Calculated values of change in volume per atom, distance to the site's neighbours and maximum gap near the Fermi level for a set of point defects in crystals that contain titanium

Here you will find 7 point defects in crystals that contain titanium together with their change in volume per atom, distance to the site's neighbours and maximum gap near the Fermi level. Every value comes from a PBE calculation run in VASP.

| crystal | crystal structure | defect | change in volume (%) | mean distance to neighbours (Å) | max. gap near the Fermi level (eV) |
|---|---|---|---|---|---|
| TiNiSn | I-4m2 | 25% Nb, +0.75% biaxial strain in the (001) plane | 0.4 | 2.57 | 0.537 |
| Ba2TiSnO6 | P4mm | N-doped, cell of 40 atoms | 0.5 | 2.12 | 1.752 |
| PbTiO3 | Cmm2 | 16.7% In, +1% biaxial strain in the (110) plane | -0.2 | 2.30 | 0.961 |
| ZrTiO4 | I-4m2 | Nb-doped, cell of 30 atoms | 1.5 | 2.01 | 2.542 |
| Zr2TiGeO8 | Pmmm | 25% La | 5.3 | 2.33 | 1.793 |
| TiGeSn2Se8 | P-4 | In-doped, cell of 24 atoms | -1.9 | 2.63 | 0.932 |
| ZrTiGe2O8 | Immm | Al-doped, cell of 36 atoms | -0.2 | 1.96 | 1.498 |

- Among the crystals in the table, Zr2TiGeO8 with 25% La has the largest change in volume per atom at 5.3 %, and In-doped TiGeSn2Se8 has the smallest at -1.9 %.
- On the whole, maximum gap near the Fermi level and change in volume per atom rise together here: a larger maximum gap near the Fermi level usually comes with a larger change in volume per atom.
- An example that goes the other way: the maximum gap near the Fermi level of PbTiO3 with 16.7% In (0.961 eV) is larger than that of TiNiSn with 25% Nb (0.537 eV), and still PbTiO3 with 16.7% In has a smaller change in volume per atom, -0.2 % compared with 0.4 %.
- Of the crystals in the table, 3 contain zirconium. Their mean change in volume per atom is 2.2 %, while the rest average -0.3 %.